Crystals that contain selenium: density of states near the Fermi level, volume per atom and formation energy

Calculations with rev-vdW-DF2 in VASP gave the density of states near the Fermi level, volume per atom and formation energy of the 13 crystals that contain selenium listed here.

```
crystal             DOS within 0.2 eV of the Fermi level (states/eV per atom)  volume per atom (Å³)  formation energy (eV/atom)
SnPbTeSe2 (R3m)                                                           0.3                  29.1                      −0.285
GaAgTeSe (Cm)                                                             0.4                  23.1                      −0.114
NiSe (zinc blende)                                                        1.0                  18.7                      −0.189
CrNiAs2Se6 (C2)                                                           0.3                  22.0                      −0.182
ZrWSe4 (P3m1)                                                             0.3                  22.8                      −0.755
In4Se3 (R-3m)                                                             0.4                  26.6                      −0.408
TiMoTe2Se2 (P-6m2)                                                        0.4                  23.4                      −0.572
Ti2NbSe4S2 (P3m1)                                                         0.4                  20.7                      −1.160
ZrWSe4 (P2/m)                                                             0.5                  22.1                      −0.775
VSnSe4 (P2/m)                                                             0.6                  23.1                      −0.456
Al4Se3 (R-3m)                                                             0.4                  20.2                      −0.380
TaTeSe (P-6m2)                                                            1.0                  24.4                      −0.535
TiWTeSe3 (P3m1)                                                           0.3                  22.3                      −0.653
```

In these results, volume per atom and density of states near the Fermi level did not appear to be related in any clear way.